A comparison of density and Debye temperature among crystals of space group Pmma

Here we give the density and Debye temperature for 10 crystals of space group Pmma. These are calculated values, obtained with SevenNet-0 in SevenNet 0.13.0.

```json
[
  {"crystal": "InCu3O2", "density (g/cm³)": 6.3, "elastic Debye temperature (K)": 198},
  {"crystal": "Li2MgAg", "density (g/cm³)": 3.4, "elastic Debye temperature (K)": 231},
  {"crystal": "AlCuPd2", "density (g/cm³)": 9.0, "elastic Debye temperature (K)": 245},
  {"crystal": "CoNiSn2", "density (g/cm³)": 8.5, "elastic Debye temperature (K)": 254},
  {"crystal": "Ni2PtRu3", "density (g/cm³)": 12.8, "elastic Debye temperature (K)": 292},
  {"crystal": "LaScAl4", "density (g/cm³)": 3.9, "elastic Debye temperature (K)": 305},
  {"crystal": "TaNbCo4", "density (g/cm³)": 11.1, "elastic Debye temperature (K)": 321},
  {"crystal": "TiNbCo4", "density (g/cm³)": 8.3, "elastic Debye temperature (K)": 368},
  {"crystal": "VNiMo2Si2", "density (g/cm³)": 7.3, "elastic Debye temperature (K)": 389},
  {"crystal": "TaNbB2O8", "density (g/cm³)": 6.4, "elastic Debye temperature (K)": 736}
]
```

Li2MgAg and Ni2PtRu3 mark the lower and upper limits of the density, with 3.4 g/cm³ and 12.8 g/cm³ respectively. No clear relation between density and Debye temperature shows up in this table. Compare InCu3O2 (density 6.3 g/cm³, Debye temperature 198 K) with TaNbB2O8 (density 6.4 g/cm³, Debye temperature 736 K). The density nearly agrees, while the Debye temperature does not.